## Table of density, effective electron mass and volume per atom for crystals of four elements

For 16 crystals of four elements, the density, effective electron mass and volume per atom were computed with PBE using VASP, and the results are collected in the following table.

```
crystal	density (g/cm³)	electron mass (mₑ)	volume per atom (Å³)
CsRbLi4Cl6 (C2/m)	2.6	0.4	24.5
K2ZrAl2O6 (R-3m)	3.0	0.5	16.0
Al7GaAs4P4 (Pmm2)	3.2	0.3	22.2
MgSc6HfO12 (C2)	3.9	0.8	14.2
Li2SbOF5 (P3_1)	3.9	0.8	11.5
Sc4AlGa3N8 (P-4)	4.2	0.8	13.0
CaSc2SnO6 (R-3)	4.2	0.7	13.5
K2NbSbO6 (Fm-3m)	5.0	0.3	13.0
Si3GeSn2N8 (C2)	5.1	0.3	11.8
SrLuCuS3 (Cmcm)	5.5	0.6	21.4
RbZr2InO6 (I-42m)	5.8	0.5	13.7
KZr2BiO6 (P4/mmm)	6.1	0.5	14.4
La6LuYO12 (R-3)	6.1	0.6	17.5
La3YAl4O12 (Im-3m)	6.2	0.6	10.9
Ga2Tl2Te3Se (Cmcm)	6.7	0.5	31.3
Hf2GeSnO8 (Immm)	7.8	0.3	12.0
```

Of the crystals listed, Hf2GeSnO8 has the highest density, 7.8 g/cm³, and CsRbLi4Cl6 has the lowest density, 2.6 g/cm³. For the crystals listed here, the density and the volume per atom appear to be unrelated. Dividing the mean atomic mass in u by the volume per atom in Å³ and multiplying by 1.6605 gives the density in g/cm³.